What follows is a table of mean nearest-neighbour distance, minimum optical phonon frequency and maximum zone-centre phonon frequency without LO shift for 16 crystals that contain iron, computed with PET-OMat-S in UPET 0.3.1.

| crystal | mean nearest-neighbour distance (Å) | min. optical phonon at Γ (cm⁻¹) | max. phonon at Γ, no LO shift (cm⁻¹) |
|---|---|---|---|
| Fe3Co3Ni2 (Pmmm) | 2.4788 | 136.38 | 285.39 |
| Fe2Co3Pd3 (P-4m2) | 2.5817 | 103.49 | 240.97 |
| Fe3Co2Pd (Cmmm) | 2.4814 | 88.94 | 266.48 |
| Fe3Ge (Cu3Au type) | 2.5692 | 173.89 | 282.88 |
| BeFeCo2 (P4/mmm) | 2.3605 | 152.44 | 420.16 |
| Fe2CoNi (R3m) | 2.5029 | 57.08 | 294.81 |
| ScFeRh (Imma) | 2.6140 | 107.62 | 314.48 |
| MnFe2CoB2 (Cm) | 2.1354 | 137.70 | 560.05 |
| Fe2Ni3O5 (R-3m) | 2.1374 | -84.72 | 536.81 |
| Fe3CoAu2 (P3m1) | 2.5482 | -43.61 | 235.24 |
| Fe2NiIr (P4/mmm) | 2.5221 | 76.80 | 248.79 |
| Fe3CoNi2P3 (Amm2) | 2.2139 | 125.67 | 427.06 |
| Sr2FeTeO6 (I4/m) | 2.1050 | -43.05 | 694.08 |
| FeNiP (Pm) | 2.2217 | 93.73 | 442.29 |
| AlFeNi2 (P4/mmm) | 2.4961 | 157.80 | 324.83 |
| Sr2FePtO6 (P4/mmm) | 2.1364 | -262.07 | 628.18 |

For Sr2FeTeO6 the mean nearest-neighbour distance is 2.1050 Å, the smallest in the set, whereas ScFeRh reaches 2.6140 Å, the largest. Crystals with a higher maximum zone-centre phonon frequency without LO shift mostly have a smaller mean nearest-neighbour distance, though not in every case. Against the tendency, ScFeRh and Fe3Co2Pd stand the other way round in mean nearest-neighbour distance: ScFeRh has the higher maximum zone-centre phonon frequency without LO shift (314.48 cm⁻¹ vs. 266.48 cm⁻¹), but a mean nearest-neighbour distance of 2.6140 Å, which is larger than 2.4814 Å. The same thing happens with Fe3Ge and Fe2NiIr. Although Fe3Ge has a higher maximum zone-centre phonon frequency without LO shift (282.88 cm⁻¹ vs. 248.79 cm⁻¹), its mean nearest-neighbour distance is larger, with 2.5692 Å for Fe3Ge against 2.5221 Å for Fe2NiIr. One thing to check in the table is the sign of the phonon frequencies. A negative frequency here is really an imaginary one, which indicates that the structure is not stable in this form.